**Reading a table of mean nearest-neighbour distance, shear modulus, formation energy and maximum zone-centre phonon frequency without LO shift for crystals of space group P2/m**

Each row of the table is one of 11 crystals of space group P2/m, and the columns give the mean nearest-neighbour distance, shear modulus, formation energy and maximum zone-centre phonon frequency without LO shift. These values were obtained by calculation with PET-OMat-S in UPET.

```json
[
  {"crystal": "Li4LaNbN4", "mean nearest-neighbour distance (Å)": 2.055, "shear modulus (GPa)": 77, "formation energy (eV/atom)": -0.8582, "max. phonon at Γ, no LO shift (cm⁻¹)": 632},
  {"crystal": "ZrTi2VN4", "mean nearest-neighbour distance (Å)": 2.135, "shear modulus (GPa)": 142, "formation energy (eV/atom)": -1.5479, "max. phonon at Γ, no LO shift (cm⁻¹)": 617},
  {"crystal": "HfTiNb2N4", "mean nearest-neighbour distance (Å)": 2.182, "shear modulus (GPa)": 116, "formation energy (eV/atom)": -1.3796, "max. phonon at Γ, no LO shift (cm⁻¹)": 563},
  {"crystal": "ZrNb2MoN4", "mean nearest-neighbour distance (Å)": 2.228, "shear modulus (GPa)": 157, "formation energy (eV/atom)": -0.9140, "max. phonon at Γ, no LO shift (cm⁻¹)": 533},
  {"crystal": "YSc7N8", "mean nearest-neighbour distance (Å)": 2.260, "shear modulus (GPa)": 143, "formation energy (eV/atom)": -1.9221, "max. phonon at Γ, no LO shift (cm⁻¹)": 636},
  {"crystal": "MnFe7", "mean nearest-neighbour distance (Å)": 2.434, "shear modulus (GPa)": 83, "formation energy (eV/atom)": 0.0229, "max. phonon at Γ, no LO shift (cm⁻¹)": 314},
  {"crystal": "MnFe2CoPd2", "mean nearest-neighbour distance (Å)": 2.522, "shear modulus (GPa)": 57, "formation energy (eV/atom)": -0.0207, "max. phonon at Γ, no LO shift (cm⁻¹)": 252},
  {"crystal": "Fe3Cu4Pd3Pt2", "mean nearest-neighbour distance (Å)": 2.615, "shear modulus (GPa)": 55, "formation energy (eV/atom)": -0.0781, "max. phonon at Γ, no LO shift (cm⁻¹)": 222},
  {"crystal": "Al5Ni", "mean nearest-neighbour distance (Å)": 2.637, "shear modulus (GPa)": 35, "formation energy (eV/atom)": -0.1452, "max. phonon at Γ, no LO shift (cm⁻¹)": 378},
  {"crystal": "Fe3Ag4Pd3Pt2", "mean nearest-neighbour distance (Å)": 2.718, "shear modulus (GPa)": 49, "formation energy (eV/atom)": 0.0406, "max. phonon at Γ, no LO shift (cm⁻¹)": 204},
  {"crystal": "Pb6TeSe2S3", "mean nearest-neighbour distance (Å)": 3.069, "shear modulus (GPa)": 23, "formation energy (eV/atom)": -0.5020, "max. phonon at Γ, no LO shift (cm⁻¹)": 183}
]
```

Scanning the shear modulus column, you will find the largest value for ZrNb2MoN4, at 157 GPa, and the smallest for Pb6TeSe2S3, at 23 GPa. A crystal with a higher shear modulus will, more often than not, have a smaller mean nearest-neighbour distance. Not every pair follows this rule. YSc7N8 has a higher shear modulus than Li4LaNbN4 (143 GPa against 77 GPa), yet its mean nearest-neighbour distance is larger: 2.260 Å against 2.055 Å. The 5 crystals that contain nitrogen have a mean shear modulus of 127 GPa. For the others the mean is 50 GPa.